This table covers 12 crystals that contain hydrogen. Their band gaps were obtained from calculations with SCC-DFTB+LJ in DFTB+. The geometries used here come from an earlier relaxation with r2SCAN+D3(BJ). Unlike the other columns, the mean atomic mass derives from the formula rather than from the calculations.

| crystal | structure | mean atomic mass (u) | band gap (eV) |
|---|---|---|---|
| H16C11O2 | P-1 | 6.2 | 3.565 |
| H3C4O | P2_1/c | 8.4 | 3.483 |
| H8C16O3 | P2_12_12_1 | 9.2 | 3.281 |
| H8C9O | P2_1/c | 7.3 | 3.126 |
| H8C9S | P2_1/c | 8.2 | 2.695 |
| H8C13S | P2/c | 8.9 | 2.597 |
| H8C16S3 | P2_12_12_1 | 11.0 | 2.557 |
| H10C15O2 | P-1 | 8.2 | 2.292 |
| H15C14SO | P-1 | 7.5 | 1.568 |
| H10C14SNO | P2_1/c | 8.9 | 1.368 |
| H8C13 | P-1 | 7.8 | 0.892 |
| H3C4N | P-1 | 8.1 | 0.297 |

The band gap does not follow the mean atomic mass in any evident manner here. The mean atomic mass hardly distinguishes H10C15O2 from H3C4N, at 8.2 u and 8.1 u, whereas the band gap differs clearly: 2.292 eV against 0.297 eV.